# Crystals that contain silicon: c-axis product of resistivity and mean free path and transverse speed of sound

This table gives calculated c-axis product of resistivity and mean free path and transverse speed of sound for 6 crystals that contain silicon. The method is PBEsol, and the calculations were done in the unnamed code.

| crystal | c-axis product of resistivity and mean free path (×10⁻¹⁶ Ω m²) | transverse speed of sound (km/s) |
|---|---|---|
| Ru3WSi2 (P4/mmm) | 26.5 | 3.49 |
| WMoSiGe (P3m1) | 13.7 | 3.25 |
| HfPdRuSi2 (I-4m2) | 8.8 | 3.02 |
| VSiGe (I4mm) | 14.8 | 4.50 |
| SrCdSi (P-6m2) | 31.3 | 2.50 |
| WSiC2 (R3m) | 23.7 | 3.67 |

The c-axis product of resistivity and mean free path and the transverse speed of sound show no clear relation in this table.